For 9 point defects in crystals that contain silicon, the distance to the site's neighbours and change in volume per atom given below were calculated with MACE-MPA-0 using MACE 0.3.16.

```
crystal      crystal structure                                           defect  mean distance to neighbours (Å)  change in volume (%)
Si3Ge3N8                    Pm                        O-doped, cell of 28 atoms                            1.876                  0.49
Si4GeC3                     Pm                                          16.7% B                            1.963                  0.97
Si4SnC5                   P3m1                       Ga-doped, cell of 30 atoms                            2.064                  1.09
Si11Sn                    P3m1                        P-doped, cell of 48 atoms                            2.386                 -0.55
SiGe                    P2_1/m  25% Ga, −1.2% biaxial strain in the (001) plane                            2.423                  1.40
Ni4Pd3SiGe4               I4mm                       Zn-doped, cell of 24 atoms                            2.643                  0.80
TiPtSi2                 Pmn2_1                                           25% Ge                            2.650                  2.15
Pd6Si2Ge                 P-62m                       As-doped, cell of 27 atoms                            2.714                  1.24
BaSi2                   P6/mmm                       Sr-doped, cell of 36 atoms                            3.423                 -0.79
```

The table shows no clear relation between the distance to the site's neighbours and the change in volume per atom. Although their distance to the site's neighbours is almost equal (2.643 Å for Zn-doped Ni4Pd3SiGe4, 2.650 Å for TiPtSi2 with 25% Ge), the two crystals differ markedly in change in volume per atom, with 0.80 % and 2.15 %.